### Crystals that contain lead: calculated net spin moment per atom and band gap on the k-point mesh

This screening covered 8 crystals that contain lead. Their net spin moment per atom and band gap on the k-point mesh were computed with r2SCAN in VASP 6.6.1 and are collected in the table. The structures were not relaxed with the method used for these calculations. They come from an earlier relaxation with PBE+U. A gap below 0.1 eV counts as zero.

```
crystal             net moment per atom (μB)  gap on the k-point mesh (eV)
Y3VPbO8 (Cmcm)                         0.000                          2.35
CoPb2TeO6 (P2_1/c)                     0.000                          1.53
V3Pb2O9 (Cc)                           0.071                          0.75
KCoPbO4 (Pnma)                         0.000                          0.55
CaMn2PbO6 (Amm2)                       0.600                          0.00
Cr4PbO9 (P2/c)                         0.714                          0.00
Fe2Pb2O7 (Ima2)                        0.062                          0.00
MnNiPb2O5 (Ima2)                       0.555                          0.00
```

In this set, a larger net spin moment per atom generally comes with a smaller band gap on the k-point mesh, although the relation is not strict. Compare V3Pb2O9 and KCoPbO4. The net spin moment per atom of V3Pb2O9 (0.071 μB) is larger than that of KCoPbO4 (0.000 μB), but the band gap on the k-point mesh of V3Pb2O9 (0.75 eV) is larger than that of KCoPbO4 (0.55 eV).